Calculated minimum direct gap, electron affinity, ionisation energy and surface energy for films with (10-10) faces

This entry recorded the minimum direct gap, electron affinity, ionisation energy and surface energy of 9 films with (10-10) faces. All values were calculated at the PBEsol level with Quantum ESPRESSO.

| crystal | crystal structure | film | minimum direct gap (eV) | electron affinity (eV) | ionisation energy (eV) | surface energy (J/m²) |
|---|---|---|---|---|---|---|
| Li2ZrF6(10-10) | P-31m | 4.3 Å | 6.87 | 1.9 | 8.71 | 0.29 |
| MgTe(10-10) | wurtzite | 7.9 Å | 2.49 | 3.4 | 5.90 | 0.32 |
| GaSb(10-10) | wurtzite | 3.7 Å | 1.55 | 3.8 | 4.94 | 0.43 |
| Sn2PbSe2S(10-10) | P-3m1 | 3.6 Å | 0.20 | 4.4 | 4.53 | 0.51 |
| CdPbS2(10-10) | R-3m | 5.8 Å | 1.12 | 4.0 | 5.07 | 0.52 |
| AlSb(10-10) | wurtzite | 7.5 Å | 1.09 | 3.9 | 4.94 | 0.54 |
| BaNaP(10-10) | P-62m | 20.4 Å | 0.58 | 1.8 | 2.34 | 0.63 |
| Sc2GaInO6(10-10) | P-3m1 | 8.7 Å | 2.16 | 3.9 | 5.92 | 0.94 |
| MgO(10-10) | wurtzite | 5.7 Å | 3.10 | 2.6 | 5.62 | 1.34 |

In these data, the surface energy did not follow the ionisation energy in any recognisable way. No crystal in the table exceeded MgO(10-10) in surface energy, which came to 1.34 J/m², and none fell below Li2ZrF6(10-10), at 0.29 J/m². The ionisation energy was almost equal for MgTe(10-10) (5.90 eV) and Sc2GaInO6(10-10) (5.92 eV), whereas the surface energy was distinctly different (0.32 J/m² and 0.94 J/m²).